**Comparison of zirconium-doped crystals that contain iridium by distance to the site's neighbours and change in volume per atom**

Runs with r2SCAN in VASP 6.6.1 give the distance to the site's neighbours and change in volume per atom of 7 zirconium-doped crystals that contain iridium shown below.

```
crystal,crystal structure,defect,mean distance to neighbours (Å),change in volume (%)
Ir,fcc,"Zr-doped, cell of 27 atoms",2.73,1.30
TiIr3,Cu3Au type,"Zr-doped, cell of 32 atoms",2.78,1.06
Sc4Zn2CuIr,R-3m,"Zr-doped, cell of 32 atoms",2.83,0.27
HfIr3,Cu3Au type,"Zr-doped, cell of 32 atoms",2.80,0.17
Y5Ir3,P4/ncc,"Zr-doped, cell of 32 atoms",3.08,-0.75
YIr2,cubic Laves,"Zr-doped, cell of 24 atoms",3.12,-0.77
YIr2Si2,P4/nmm,"Zr-doped, cell of 30 atoms",3.14,-0.85
```

The largest distance to the site's neighbours belongs to Zr-doped YIr2Si2 (3.14 Å), the smallest to Zr-doped Ir (2.73 Å). Crystals with a larger distance to the site's neighbours tend to have a smaller change in volume per atom. Exceptions exist, among them Zr-doped Sc4Zn2CuIr and Zr-doped HfIr3. The distance to the site's neighbours of Zr-doped Sc4Zn2CuIr is larger (2.83 Å versus 2.80 Å), while its change in volume per atom is larger (0.27 % versus 0.17 %).